Table of band gap, electron affinity and ionisation energy, films that contain oxygen

The table gives band gap, electron affinity and ionisation energy of 10 films that contain oxygen. These are calculated values, obtained with HSE06@PBE in GPAW. Structures were not relaxed in these runs. They had been relaxed earlier with PBEsol.

| crystal | crystal structure | film | band gap (eV) | electron affinity (eV) | ionisation energy (eV) |
|---|---|---|---|---|---|
| NaHO(010) | P2_1/m | 5.1 Å | 4.11 | 1.543 | 5.65 |
| Y2SO2(11-20) | P-3m1 | 3.8 Å | 3.86 | 1.859 | 5.72 |
| Hf2WO6(010) | – | 8 Å, W at the surface | 2.85 | 3.236 | 6.09 |
| Li2HIO(001) | Pnma | 13.0 Å | 4.82 | 1.706 | 6.52 |
| Mg2ZnO3(10-10) | P-3m1 | 5.2 Å | 2.86 | 4.059 | 6.92 |
| SnSO(001) | P2_13 | 11.5 Å | 1.98 | 5.024 | 7.00 |
| YAlO3(11-20) | P3m1 | 9.9 Å | 5.01 | 2.171 | 7.18 |
| ZrHfO4(100) | Pmmn | 3.6 Å | 5.50 | 1.768 | 7.27 |
| LiNbO3(11-20) | R-3 | 7.8 Å | 5.70 | 2.481 | 8.18 |
| ZrSiO4(001) | I4_1/a | 13.1 Å | 6.28 | 2.449 | 8.72 |

ZrSiO4(001) has the highest ionisation energy in the table, at 8.72 eV. NaHO(010) has the lowest, at 5.65 eV. The trend is positive. Crystals whose ionisation energy is higher usually show a larger band gap. SnSO(001) and NaHO(010) go against this. SnSO(001) has the higher ionisation energy (7.00 eV against 5.65 eV), yet its band gap is smaller: 1.98 eV against 4.11 eV.